# Results for crystals of the CsCl type: elastic constant C11 and density

In this table you will find 7 crystals of the CsCl type. I computed their elastic constant C11 and density with MACE-MPA-0, running MACE.

```
crystal  C11 (GPa)  density (g/cm³)
FePt            86            14.38
InRh           173            10.65
InNi           142             9.23
TiPd            94             7.92
TiMo           169             7.53
NiSi           173             6.47
AlFe           201             5.89
```

At one end of the range in elastic constant C11 stands AlFe with 201 GPa, at the other FePt with 86 GPa. If I compare two crystals from the table, the one with the higher elastic constant C11 more often than not has the lower density. I would point to InRh and TiPd as a case that goes against this. Although InRh has the higher elastic constant C11 (173 GPa, compared with 94 GPa), its density (10.65 g/cm³) is higher than that of TiPd (7.92 g/cm³).